**Computed mean nearest-neighbour distance, density of states near the Fermi level and Fermi velocity for a set of crystals of two elements**

This step of the workflow collects the mean nearest-neighbour distance, density of states near the Fermi level and Fermi velocity of 10 crystals of two elements, each calculated with LAK using VASP.

| crystal | structure | mean nearest-neighbour distance (Å) | DOS within 0.2 eV of the Fermi level (states/eV per atom) | mean Fermi velocity (×10⁵ m/s) |
|---|---|---|---|---|
| SiC | Pmma | 1.7667 | 0.168 | 8.5 |
| AlCu2 | I4/mmm | 2.5565 | 0.213 | 11.3 |
| NiRu | R-3m | 2.6070 | 1.164 | 4.1 |
| PtIr3 | P2/m | 2.6601 | 1.149 | 5.2 |
| VMo3 | Immm | 2.7282 | 0.473 | 6.7 |
| TiPd | CsCl type | 2.7800 | 1.458 | 3.7 |
| HfAl3 | I4/mmm | 2.7893 | 0.290 | 7.2 |
| PdSb | rock salt | 2.8311 | 0.545 | 10.6 |
| CaSi2 | fluorite | 2.8847 | 0.430 | 6.0 |
| YCu | CsCl type | 3.0566 | 0.581 | 6.1 |

At 1.458 states/eV per atom, the density of states near the Fermi level of TiPd is the highest in this set, while SiC has the lowest density of states near the Fermi level, 0.168 states/eV per atom. Across most of the table, the crystals with a higher Fermi velocity are the ones with a lower density of states near the Fermi level. This does not hold for PdSb and HfAl3. Although PdSb has the higher Fermi velocity of the two (10.6 ×10⁵ m/s against 7.2 ×10⁵ m/s), its density of states near the Fermi level is higher, at 0.545 states/eV per atom against 0.290 states/eV per atom.